We begin with a table of 12 point defects in crystals that contain nitrogen. It shows the defect formation energy and maximum gap near the Fermi level of each crystal, calculated in ABINIT with PBE.

| crystal | crystal structure | defect | defect formation energy (eV) | max. gap near the Fermi level (eV) |
|---|---|---|---|---|
| Al6GaBN8 | P-42m | N vacancy (next to 3 Al and 1 Ga), cell of 31 atoms | 4.64 | 1.74 |
| SiGe4SnN8 | C2/m | Si-on-Ge antisite (4-fold site), cell of 28 atoms | -1.60 | 1.26 |
| ScGaN2 | R-3m | Sc vacancy, cell of 27 atoms | 8.24 | 1.89 |
| ZnIn6GeN8 | P3m1 | N vacancy (site 2 of 4), cell of 31 atoms | 1.73 | 0.22 |
| AlGa4InN6 | P3m1 | Li interstitial, cell of 37 atoms | 0.97 | 1.12 |
| Si3N4 | P31c | N vacancy (site 4 of 4), cell of 27 atoms | 3.78 | 2.71 |
| AlGa3In2N6 | P3m1 | N vacancy (site 1 of 6), cell of 35 atoms | 1.10 | 0.80 |
| AlBN2 | Cm | B-on-Al antisite (4-fold site), cell of 32 atoms | 1.23 | 2.25 |
| ZrSi5N8 | I-4 | Zr-on-Si antisite (site 2 of 2), cell of 28 atoms | -1.57 | 2.65 |
| Sc3InN4 | Fmmm | In vacancy, cell of 31 atoms | 4.38 | 0.82 |
| Hf3N4 | I-43d | Hf vacancy, cell of 27 atoms | 2.71 | 1.36 |
| Ge2SiN4 | Cc | Ge-on-Si antisite, cell of 28 atoms | 2.20 | 2.18 |

For the crystals listed, defect formation energy and maximum gap near the Fermi level appear to be unrelated. For the Si-on-Ge antisite in SiGe4SnN8 the defect formation energy is -1.60 eV and for the Zr-on-Si antisite in ZrSi5N8 it is -1.57 eV, almost the same value. The maximum gap near the Fermi level, on the other hand, is 1.26 eV for the Si-on-Ge antisite in SiGe4SnN8 and 2.65 eV for the Zr-on-Si antisite in ZrSi5N8. All defects in this section are neutral. Their energies are given for atoms exchanged with the pure elements.